16 crystals of four elements listed. Their density of states at the Fermi level and volume per atom were calculated with PBEsol, run in GPAW 26.7.0.

| crystal | structure | DOS at the Fermi level (states/eV per atom) | volume per atom (Å³) |
|---|---|---|---|
| ScFe2BiO6 | R3 | 0.58 | 10.99 |
| TiFe2BiO6 | R3 | 0.71 | 11.53 |
| Ti3Co3SiGe2 | P-6 | 0.83 | 13.09 |
| Nb3Co3SiGe2 | P-62m | 0.68 | 13.59 |
| WMoSi3Ge | P4mm | 0.10 | 13.75 |
| TaVSi2Ge2 | Cm | 0.34 | 14.38 |
| CoPtRuSi6 | I4mm | 0.38 | 14.42 |
| TiCoRuSi6 | I4mm | 0.44 | 14.44 |
| Hf3Co3SiGe2 | P-62m | 0.73 | 14.51 |
| NbMnTlCo | F-43m | 1.17 | 14.80 |
| Zr3Co3SiGe2 | P-6 | 0.73 | 14.81 |
| Ta3Ru3SiGe2 | P-6 | 0.71 | 14.93 |
| CoPtSi2Ge2 | R-3m | 0.23 | 15.18 |
| Ta3Pt3SiGe2 | P-6 | 0.62 | 15.58 |
| Tl2HgBiF6 | Fm-3m | 0.27 | 20.50 |
| BBiAsP | R3m | 0.36 | 20.87 |

Density of states at the Fermi level runs from 0.10 states/eV per atom for WMoSi3Ge up to 1.17 states/eV per atom for NbMnTlCo. Density of states at the Fermi level and volume per atom do not follow each other here in any clear way.

Not all of these crystals may be possible to make. Calculations of this kind cannot tell. Some are only known on paper.